A table of formation energies for crystals of space group Cmme

For this part of the report we calculated the formation energies of 9 crystals of space group Cmme using PBE in GPAW 26.7.0, and the results are collected in the table. Unlike the other columns, the mean atomic mass is taken from the formula and not from the calculations.

| crystal | mean atomic mass (u) | formation energy (eV/atom) |
|---|---|---|
| Cd3SbP | 98.0 | 0.10 |
| ScGeSbSe4 | 79.3 | -0.65 |
| Cd3BiSb | 133.6 | 0.12 |
| SrAl3Ga | 47.7 | -0.26 |
| ScGeSbS4 | 52.5 | -0.73 |
| TaNbGa6 | 86.5 | -0.25 |
| CoMoSi4 | 44.5 | -0.22 |
| Cu3AsP | 59.3 | 0.13 |
| ScGeSbTe4 | 107.1 | -0.38 |

The mean atomic mass and the formation energy do not seem to be connected in any clear way here. The formation energy ranges from -0.73 eV/atom for ScGeSbS4 up to 0.13 eV/atom for Cu3AsP.